# Crystals that contain antimony: volume per atom, density and density of states near the Fermi level

For 6 crystals that contain antimony, the volume per atom, density and density of states near the Fermi level were calculated with OFR2, using VASP. The results are collected in the table that follows. The mean atomic mass is included for reference. It depends only on the formula and not on any calculation.

```
crystal  structure  mean atomic mass (u)  volume per atom (Å³)  density (g/cm³)  DOS within 0.2 eV of the Fermi level (states/eV per atom)
GaSb     rock salt                    96                22.994              6.9                                                      0.556
InSb          C2/m                   118                26.414              7.4                                                      0.526
Ti3SbO2      P-3m1                    50                12.712              6.5                                                      0.823
Sc3Sb2S      P-3m1                    68                22.141              5.1                                                      0.336
BSb           R-3m                    66                18.447              6.0                                                      0.047
FeSb        P6/mmm                    89                17.985              8.2                                                      0.772
```

The volume per atom ranges from 12.712 Å³ for Ti3SbO2 to 26.414 Å³ for InSb. Read row by row, the table suggests that the mean atomic mass mostly follows the volume per atom upward. The trend fails for Sc3Sb2S against FeSb: Sc3Sb2S leads in volume per atom (22.141 Å³ against 17.985 Å³), but its mean atomic mass is lower (68 u against 89 u).